**Table of formation energy, minimum direct gap and mean nearest-neighbour distance for crystals of space group I4/m**

Below are 7 crystals of space group I4/m with their formation energy, minimum direct gap and mean nearest-neighbour distance. Each value was calculated in CP2K with LDA.

```
crystal  formation energy (eV/atom)  minimum direct gap (eV)  mean nearest-neighbour distance (Å)
PbTiO3                      -2.5774                      2.0                               1.8956
YIn4N5                      -0.4637                      1.0                               2.2699
B2Te5                        0.2378                      1.0                               2.3785
In2Te5                      -0.2112                      0.8                               2.8429
Ga2Te5                      -0.2209                      0.7                               2.6916
YAl4N5                      -1.5417                      2.5                               1.9614
Mg5TeS4                     -1.3191                      1.9                               2.5376
```

Crystals with a larger minimum direct gap mostly have a smaller mean nearest-neighbour distance. There are exceptions. Mg5TeS4 is an exception. Its minimum direct gap is larger than that of YIn4N5 (1.9 eV against 1.0 eV). Yet its mean nearest-neighbour distance is larger: 2.5376 Å against 2.2699 Å. In2Te5 has the largest mean nearest-neighbour distance in the table, 2.8429 Å. PbTiO3 has the smallest mean nearest-neighbour distance, 1.8956 Å.